For 8 crystals that contain copper, the density of states near the Fermi level and Fermi velocity were calculated with PBEsol. The calculations were run in SIESTA 5.4.2, and the results are collected in the table below.

| crystal | DOS within 0.2 eV of the Fermi level (states/eV per atom) | mean Fermi velocity (×10⁵ m/s) |
|---|---|---|
| CuPd3 (Pmmm) | 1.4 | 2.402 |
| CuF (zinc blende) | 1.3 | 0.906 |
| CuPt2 (I4/mmm) | 1.2 | 3.498 |
| AlCu2Pt (P-3m1) | 0.4 | 6.270 |
| In2Cu (P4/mmm) | 0.3 | 11.712 |
| Al3Cu (R-3m) | 0.3 | 11.244 |
| CuAsTe2 (P-4m2) | 0.3 | 4.145 |
| AlCuAg (Imm2) | 0.2 | 11.125 |

A higher Fermi velocity usually goes together with a lower density of states near the Fermi level in this table. The tendency does not hold for In2Cu and AlCuAg: In2Cu has the higher Fermi velocity, 11.712 ×10⁵ m/s against 11.125 ×10⁵ m/s, but a higher density of states near the Fermi level, 0.3 states/eV per atom against 0.2 states/eV per atom.